Table of net spin moment per atom, formation energy and Fermi velocity for crystals that contain gallium

Using VASP 6.6.1 at the PBE level, the net spin moment per atom, formation energy and Fermi velocity were obtained for 16 crystals that contain gallium. They are listed below.

```
crystal	net moment per atom (μB)	formation energy (eV/atom)	mean Fermi velocity (×10⁵ m/s)
MnGaPtRu (F-43m)	1.013	-0.36	2.09
GaNi3 (Cu3Au type)	0.194	-0.29	2.35
TiGa2Ag (Heusler)	0.229	-0.07	2.97
Mn2AlGa (Pmmm)	1.212	-0.22	4.25
MnGaPtOs (F-43m)	1.004	-0.17	2.52
Ga2Fe (P4/mmm)	0.609	-0.10	2.97
GaNi2Ru (Heusler)	0.295	0.00	1.60
Cr2GaCo (Heusler)	1.435	0.16	1.86
GaNiPtRe (F-43m)	0.245	0.18	2.44
MnGaNi2 (I4/mmm)	1.030	-0.30	4.56
GdGaGe (P-6m2)	2.326	-0.63	3.66
VGaSiC (P3m1)	0.120	0.54	2.74
NdGaGe (P-6m2)	1.187	-0.67	1.91
GaFe2Co (P4/mmm)	1.524	-0.13	2.30
MnAlGa2 (Heusler)	0.942	0.15	6.29
GaFe3 (Fm-3m)	1.533	-0.10	2.52
```

No consistent trend connects the formation energy with the Fermi velocity in the table. The mean Fermi velocity is 3.94 ×10⁵ m/s over the 5 crystals that contain manganese and 2.48 ×10⁵ m/s over the remainder. At 6.29 ×10⁵ m/s, the Fermi velocity of MnAlGa2 is the highest in the table. That of GaNi2Ru, 1.60 ×10⁵ m/s, is the lowest.